**Calculated density of states near the Fermi level and work function for a set of films that contain scandium**

The table below lists the density of states near the Fermi level and work function of 8 films that contain scandium, calculated with r2SCAN in GPAW. Before these calculations, all structures were relaxed with a different method, PBEsol.

| crystal | crystal structure | film | DOS within 0.2 eV of the Fermi level (states/eV per atom) | work function (eV) |
|---|---|---|---|---|
| Y4Sc2C3(10-11) | – | 9 Å, Sc at the surface | 0.889 | 2.9 |
| MgSc2Ga2(100) | P4/mbm | 14.5 Å | 0.706 | 3.6 |
| Mg3Sc2B10(10-11) | – | 11 Å, Sc at the surface | 0.211 | 3.7 |
| ScB2(10-11) | P6/mmm | 10.7 Å | 0.315 | 3.8 |
| ScVAl2(110) | Pmmm | 9.1 Å | 1.049 | 3.9 |
| ScCuSb(101) | – | 7 Å, Cu at the surface | 0.341 | 4.3 |
| ScP(110) | rock salt | 9.3 Å | 0.296 | 4.4 |
| ScTaGe4(110) | F222 | 6.6 Å | 0.407 | 4.6 |

Across the table, the density of states near the Fermi level does not follow the work function in any obvious way. The largest work function in the table, 4.6 eV, is found for ScTaGe4(110). At the other end, Y4Sc2C3(10-11) has the smallest work function, 2.9 eV.